Calculated mean nearest-neighbour distance and density of crystals that contain chlorine

For 8 crystals that contain chlorine, the mean nearest-neighbour distance and density were calculated with PET-MAD-S 1.6+D3(BJ) using UPET. The results are given in the table. Mean atomic masses were computed from the formula of each crystal and are not results of the calculations.

| crystal | structure | mean nearest-neighbour distance (Å) | density (g/cm³) | mean atomic mass (u) |
|---|---|---|---|---|
| HgICl | P-4m2 | 2.6750 | 5.9 | 121 |
| HfNCl | Pmmn | 2.2774 | 6.6 | 76 |
| CsSnCl3 | cubic perovskite | 2.9975 | 3.5 | 72 |
| CuSbPCl | P3m1 | 2.5236 | 5.0 | 63 |
| GaCuBr2Cl2 | Cm | 2.3983 | 4.5 | 61 |
| CsCaCl3 | cubic perovskite | 2.9087 | 3.0 | 56 |
| TeCl4 | I4_1/amd | 2.4612 | 3.0 | 54 |
| SrCl2 | fluorite | 3.0099 | 3.1 | 53 |

In general, the density is higher where the mean atomic mass is higher. An exception is CsCaCl3: its mean atomic mass is higher than that of SrCl2 (56 u against 53 u), yet its density is lower (3.0 g/cm³ against 3.1 g/cm³). The heavier atoms of CsCaCl3 do not make it denser than SrCl2, because its volume per atom of 31.01 Å³ is sufficiently larger than the 27.99 Å³ of SrCl2.